The table lists the band gap, elastic constant C13 and shear modulus of 16 crystals of space group P-4m2, calculated with LDA in CP2K.

```
crystal	band gap (eV)	C13 (GPa)	shear modulus (GPa)
Al3BP2N2	0.21	113.67	100.27
Ge3C	0.00	72.57	79.96
GaInN2	0.39	138.28	76.46
SiGe3	0.40	49.87	59.11
Ga2AsP	1.01	57.47	50.94
InBP2	0.00	71.20	50.13
GeSn2C	0.00	59.36	50.02
Si5Sn3	0.20	49.08	46.96
SiGe2Pb	0.00	42.23	38.95
AlIn3P4	1.04	58.89	36.96
Al2GaInSb4	0.50	39.95	29.80
In2SbAs	0.00	41.06	24.59
In4Sb3P	0.00	40.08	24.22
SiGeS4	1.08	15.99	21.77
GaInBi2	0.00	33.99	19.02
CdHgI4	1.36	13.36	6.73
```

Of all entries, GaInN2 has the highest elastic constant C13, 138.28 GPa, and CdHgI4 the lowest, 13.36 GPa. In this table, elastic constant C13 and shear modulus tend to rise together. The tendency does not hold for GeSn2C and SiGe3. With 59.36 GPa against 49.87 GPa, GeSn2C leads in elastic constant C13, while its shear modulus of 50.02 GPa is lower than the 59.11 GPa of SiGe3. Another counterexample is found in AlIn3P4 and Si5Sn3. With 58.89 GPa, AlIn3P4 has a higher elastic constant C13 than Si5Sn3 with 49.08 GPa, while its shear modulus (36.96 GPa) is lower than that of Si5Sn3 (46.96 GPa). Compared with measurement, LDA usually gives smaller band gaps.